## Results for crystals that contain oxygen: band gaps

Here are 11 crystals that contain oxygen with their band gaps, calculated with HISS using the unnamed code. Before these calculations, I relaxed the structures with r2SCAN. Unlike the other columns, the mean atomic mass is simply worked out from the formula.

```
crystal,structure,band gap (eV),mean atomic mass (u)
Ba2SrFe3O9,P-3m1,0.0,44.92
La2O3,R-3c,5.8,65.16
LiTa2AgO6,R3,4.6,57.27
Ba3TaNbO8,R3m,6.9,62.60
La3AlO,Pm-3m,0.0,91.94
LaGaO3,R-3c,6.5,51.33
IrRuO4,Cmmm,0.0,59.55
LiTaO3,R3c,6.3,47.18
Zr2Hf2O,P4/mmm,0.0,111.09
Sr2Cu3O5,Cmmm,0.0,44.59
Ba2HfTiO6,P4mm,4.8,59.70
```

I can't see any clear relation between the band gap and the mean atomic mass in this table. The 3 crystals that contain tantalum have a mean band gap of 5.9 eV, and the others one of 2.1 eV.